# Results for boron-doped crystals: distance to the site's neighbours and change in volume per atom

Below are calculated values for 11 boron-doped crystals. The table gives the distance to the site's neighbours and change in volume per atom, computed with GFN1-xTB in tblite 0.8.0.

| crystal | crystal structure | defect | mean distance to neighbours (Å) | change in volume (%) |
|---|---|---|---|---|
| Ga3AlAs4 | P-43m | B-doped, cell of 32 atoms | 2.16 | -3.6 |
| GaAs | zinc blende | B-doped, cell of 32 atoms | 2.17 | -3.5 |
| Si5SnC6 | R3 | B-doped, cell of 24 atoms | 2.03 | 1.9 |
| Ge | diamond | B-doped, cell of 54 atoms | 2.25 | -2.0 |
| GaAlP2 | P-4m2 | B-doped, cell of 24 atoms | 2.14 | -4.4 |
| TiC | rock salt | B-doped, cell of 32 atoms | 2.18 | 0.7 |
| SiGe2 | Cmcm | B-doped, cell of 24 atoms | 2.21 | -3.8 |
| Si3Ge5 | P3m1 | B-doped, cell of 32 atoms | 2.25 | -2.6 |
| Si3Sn | R3m | B-doped, cell of 28 atoms | 2.18 | -5.3 |
| SiGe | R3m | B-doped, cell of 32 atoms | 2.16 | -3.0 |
| SiSn | R3m | B-doped, cell of 30 atoms | 2.26 | -4.5 |

B-doped SiSn has the largest distance to the site's neighbours in the table, 2.26 Å. B-doped Si5SnC6 has the smallest, 2.03 Å. The data give no clear trend between the distance to the site's neighbours and the change in volume per atom. Of the crystals in the table, 4 contain germanium. They average 2.22 Å in distance to the site's neighbours. The remaining crystals average 2.16 Å.